The following 10 crystals of space group C2/m are listed with their minimum direct gaps, as calculated with LDA in the program SIESTA. All structures used here had previously been relaxed with r2SCAN+D3(BJ). The mean atomic mass follows from the formula alone and does not come from the calculations.

```
crystal,mean atomic mass (u),minimum direct gap (eV)
W2Se3S,106.1,1.5
WSeS,98.3,1.6
ZrHfS4,66.3,0.8
AlB3N4,14.4,3.0
Zr2PtSnS8,62.7,0.8
InSb2S4Cl,65.3,1.4
HfSn2Se2S4,78.0,0.4
GaS,50.9,1.8
ZrHf4Se10,106.3,0.4
GaB3N4,19.8,2.1
```

W2Se3S and ZrHf4Se10 have nearly the same mean atomic mass (106.1 u and 106.3 u) but clearly different values of the minimum direct gap: 1.5 eV and 0.4 eV. On the whole, the crystals whose mean atomic mass is higher are those whose minimum direct gap is smaller. WSeS and Zr2PtSnS8 go against this tendency. The mean atomic mass of WSeS is higher (98.3 u against 62.7 u), while its minimum direct gap is larger: 1.6 eV against 0.8 eV. Taking the 3 crystals that contain hafnium as a group, their mean minimum direct gap is 0.5 eV. The remaining crystals average 1.7 eV.